**Calculated degree of spin polarisation near the Fermi level, volume per atom, density of states near the Fermi level and density of crystals of space group R3m**

The table lists degree of spin polarisation near the Fermi level, volume per atom, density of states near the Fermi level and density for 6 crystals of space group R3m. All values were calculated with PBEsol in SIESTA.

```
crystal      degree of spin polarisation (%)  volume per atom (Å³)  DOS within 0.2 eV of the Fermi level (states/eV per atom)  density (g/cm³)
CoCu2Ag3Sn2                               56                16.244                                                      0.609            9.546
Hf2Ti2N3                                   0                11.788                                                      0.633            9.956
CoNi4AgSn2                                35                13.590                                                      1.011            9.759
AlFeAs2S6                                 44                20.708                                                      0.416            3.408
HfVSiC                                     1                13.345                                                      0.663            8.384
CrAgTe2                                   79                25.458                                                      0.186            6.768
```

Crystals with a higher degree of spin polarisation near the Fermi level mostly have a larger volume per atom as well. CoCu2Ag3Sn2 and AlFeAs2S6 break the trend. The degree of spin polarisation near the Fermi level is higher for CoCu2Ag3Sn2 (56 %) than for AlFeAs2S6 (44 %). The volume per atom is smaller for CoCu2Ag3Sn2 (16.244 Å³) than for AlFeAs2S6 (20.708 Å³). For the 3 crystals that contain silver, the degree of spin polarisation near the Fermi level averages 57 %. For the remaining crystals it averages 15 %.